**Computed effective electron mass and minimum optical phonon frequency for crystals of space group P3m1**

For this sheet I ran r2SCAN calculations in VASP 6.6.1 on 11 crystals of space group P3m1. The table gives the resulting effective electron mass and minimum optical phonon frequency.

| crystal | electron mass (mₑ) | min. optical phonon at Γ (cm⁻¹) |
|---|---|---|
| Cd2TeSe | 0.09 | 30.5 |
| Al2SbP | 0.18 | 76.2 |
| MgBeCd2Te4 | 0.15 | 23.7 |
| CaMg2AsP | 0.40 | 138.2 |
| Cd4Te3Se | 0.10 | 24.2 |
| GaBPN | 0.24 | 173.8 |
| YAl2GaN4 | 0.25 | 61.4 |
| Ga3AlAs4 | 0.08 | 54.2 |
| Mg4TeSeS2 | 0.28 | 39.4 |
| TiSiC2 | 0.74 | 206.3 |
| AlGa3P4 | 0.30 | 73.7 |

Crystals with a higher minimum optical phonon frequency mostly have a larger effective electron mass as well. I note an exception in Al2SbP and Mg4TeSeS2: Al2SbP has the higher minimum optical phonon frequency (76.2 cm⁻¹, against 39.4 cm⁻¹ for Mg4TeSeS2), while its effective electron mass of 0.18 mₑ is smaller than the 0.28 mₑ of Mg4TeSeS2. The 3 crystals that contain cadmium have a mean effective electron mass of 0.11 mₑ. For the others the mean is 0.31 mₑ. The effective electron mass ranges from 0.08 mₑ for Ga3AlAs4 up to 0.74 mₑ for TiSiC2.